# Computed band gap, density and volume per atom of crystals that contain indium

In VASP 6.6.1, we ran r2SCAN+D4 calculations on 11 crystals that contain indium. The table holds the resulting band gap, density and volume per atom. The mean atomic mass follows from the formula of each crystal, so it is not a calculated result.

```
crystal    structure  mean atomic mass (u)  band gap (eV)  density (g/cm³)  volume per atom (Å³)
InAlSb2         P3m1                    96            0.9             5.01                 31.91
Ga2InSb3      P6_3mc                   103            0.0             5.60                 30.63
InSe        P6_3/mmc                    97            0.9             5.38                 29.92
InAu2Bi3      P4/mmm                   189            0.0            12.36                 25.44
In2Se2S         P3m1                    84            0.5             5.58                 24.95
NaInSe2         R-3m                    74            1.5             5.18                 23.70
Al5InAs5P         Cm                    55            1.5             3.94                 23.04
AlInP2         P-4m2                    51            1.9             3.73                 22.69
InB3Sb4        P-43m                    79            0.0             6.00                 21.93
InAlN2        Pmn2_1                    42            1.5             5.58                 12.64
Al3InN4        P-43m                    31            3.1             4.56                 11.47
```

Crystals with a larger volume per atom tend to have a higher mean atomic mass as well. Not every pair fits. Take InAlSb2 (volume per atom 31.91 Å³, mean atomic mass 96 u) and InAu2Bi3 (volume per atom 25.44 Å³, mean atomic mass 189 u): InAlSb2 has the larger volume per atom, yet its mean atomic mass is lower. InAu2Bi3 (volume per atom 25.44 Å³, mean atomic mass 189 u) and In2Se2S (volume per atom 24.95 Å³, mean atomic mass 84 u) show that two crystals with nearly equal volume per atom can differ clearly in mean atomic mass. The volume per atom ranges from 11.47 Å³ for Al3InN4 to 31.91 Å³ for InAlSb2.